This table holds the mean nearest-neighbour distance and shear modulus that I calculated for 9 crystals that contain germanium. The calculations were done with PET-OMat-S in UPET 0.3.1.

| crystal | mean nearest-neighbour distance (Å) | shear modulus (GPa) |
|---|---|---|
| Ge4Sn3S7 (C2/m) | 2.69 | 30.8 |
| SiGe3 (Cm) | 2.43 | 47.6 |
| Ni3Pt3Si2Ge (I-4m2) | 2.40 | 49.0 |
| ZnGeP2 (I-42d) | 2.36 | 50.3 |
| LaMnCrGe2 (I-4m2) | 2.64 | 52.6 |
| Hf2PdPtSiGe (Pmm2) | 2.63 | 62.4 |
| Zn3SiGe2C3S3 (P31m) | 2.07 | 72.0 |
| Zr4Si7Ge (C2) | 2.66 | 80.7 |
| ZrVCo6Ge5 (P-6m2) | 2.47 | 86.6 |

I find the largest mean nearest-neighbour distance for Ge4Sn3S7 (2.69 Å) and the smallest for Zn3SiGe2C3S3 (2.07 Å). In this table, knowing the mean nearest-neighbour distance of a crystal tells me little about its shear modulus. With mean nearest-neighbour distances of 2.64 Å and 2.66 Å, LaMnCrGe2 and Zr4Si7Ge are nearly alike in this respect, but not in shear modulus, which is 52.6 GPa and 80.7 GPa.